How crystals of space group P3m1 that contain nitrogen compare in elastic constant C13, elastic constant C33, formation energy and mean nearest-neighbour distance

Using MACE 0.3.16 and MACE-MPA-0, we calculated the elastic constant C13, elastic constant C33, formation energy and mean nearest-neighbour distance for 16 crystals of space group P3m1 that contain nitrogen, and the table shows the results.

```
crystal	C13 (GPa)	C33 (GPa)	formation energy (eV/atom)	mean nearest-neighbour distance (Å)
Al2Ga6As7N	42.94	139	-0.3184	2.375
GaIn2As2N	38.96	126	-0.0353	2.346
In6AsP2N3	50.26	127	0.0533	2.313
Hf2Mo2CN3	169.85	551	-0.6628	2.224
ZrTiNbN3	215.76	372	-1.4808	2.193
HfTiCrN3	166.30	415	-1.3427	2.115
Ga2InAsN2	58.22	160	-0.0850	2.111
NbRuCN	88.80	258	-0.1278	2.098
CrMoN2	240.68	745	-0.4202	2.096
TiNbVN3	212.86	337	-1.2561	2.094
V3CrMoN5	171.47	500	-0.7675	2.067
TaW5N6	142.02	192	-0.2531	1.994
WMoN2	127.14	339	-0.1856	1.979
ScAl5N6	88.09	348	-1.4266	1.924
ScAlBN3	116.37	404	-1.0131	1.772
InB2PN2	63.93	305	-0.1010	1.659
```

There is a clear tendency here for a higher elastic constant C13 to come with a higher elastic constant C33. The trend does not hold for TiNbVN3 and ScAlBN3. With 212.86 GPa against 116.37 GPa, TiNbVN3 is the one whose elastic constant C13 is higher, but its elastic constant C33 is lower (337 GPa against 404 GPa). The same thing happens with TaW5N6 and ScAl5N6. With 142.02 GPa, TaW5N6 has the higher elastic constant C13 of the two (ScAl5N6 has 88.09 GPa), and still its elastic constant C33 is lower, at 192 GPa against 348 GPa for ScAl5N6. Of all the crystals here, CrMoN2 has the highest elastic constant C33 (745 GPa) and GaIn2As2N the lowest (126 GPa). Among the 3 crystals that contain chromium, the mean elastic constant C33 is 553 GPa. The remaining crystals average 281 GPa.